For 18 crystals that contain indium, the density, Poisson's ratio and elastic constant C44 were computed with PBEsol, using VASP. The results are given in the table.

\begin{tabular}{lrrr}
\hline
crystal & density (g/cm³) & Poisson's ratio & C44 (GPa) \\
\hline
AlInCu2S4 (P-3m1) & 4.06 & 0.391 & 3.5 \\
InCuSn2 (P4/mmm) & 7.78 & 0.449 & 11.9 \\
GaInAg2O4 (P-3m1) & 7.27 & 0.378 & 12.8 \\
In2AuPd2 (P3m1) & 11.24 & 0.397 & 14.8 \\
InCdAsTe (R3m) & 5.74 & 0.322 & 16.3 \\
MgScInC2 (P-4m2) & 4.35 & 0.307 & 18.3 \\
In2Cu (antifluorite) & 7.93 & 0.303 & 32.8 \\
In2CdSnAs4 (I-42m) & 5.61 & 0.302 & 33.9 \\
TmInAg2 (Heusler) & 10.14 & 0.386 & 34.2 \\
Ga2InSb2P (I-4m2) & 5.35 & 0.284 & 34.3 \\
AlIn3As4 (P-4m2) & 5.20 & 0.290 & 37.8 \\
Ga2InAs3 (I-4m2) & 5.42 & 0.265 & 45.0 \\
RbHf2InO6 (P4/mmm) & 7.31 & 0.275 & 47.6 \\
GaIn2P3 (P-3m1) & 5.71 & 0.314 & 55.1 \\
InC (rock salt) & 7.78 & 0.304 & 56.4 \\
YIn5N6 (P-3m1) & 8.04 & 0.263 & 86.6 \\
AlIn3N4 (P-43m) & 6.31 & 0.312 & 95.1 \\
ScAl2InN4 (P4mm) & 5.44 & 0.223 & 162.0 \\
\hline
\end{tabular}

The elastic constant C44 ranges from 3.5 GPa for AlInCu2S4 to 162.0 GPa for ScAl2InN4. Crystals with a higher Poisson's ratio mostly have a lower elastic constant C44, though this is a tendency and not a strict rule.

AlIn3N4 and Ga2InSb2P go against this trend. AlIn3N4 has the higher Poisson's ratio of the two (0.312 against 0.284), yet its elastic constant C44 (95.1 GPa) is higher than that of Ga2InSb2P (34.3 GPa). GaIn2P3 and In2CdSnAs4 do not follow the tendency either. Although the Poisson's ratio of GaIn2P3 is higher (0.314 versus 0.302), GaIn2P3 has an elastic constant C44 that is higher than that of In2CdSnAs4, 55.1 GPa versus 33.9 GPa. Averaged over the 3 crystals that contain nitrogen, the elastic constant C44 is 114.6 GPa. For the remaining crystals the mean is 30.3 GPa.

Calculations of this kind do not tell us whether all of these crystals can actually be made, and some of them exist only on paper.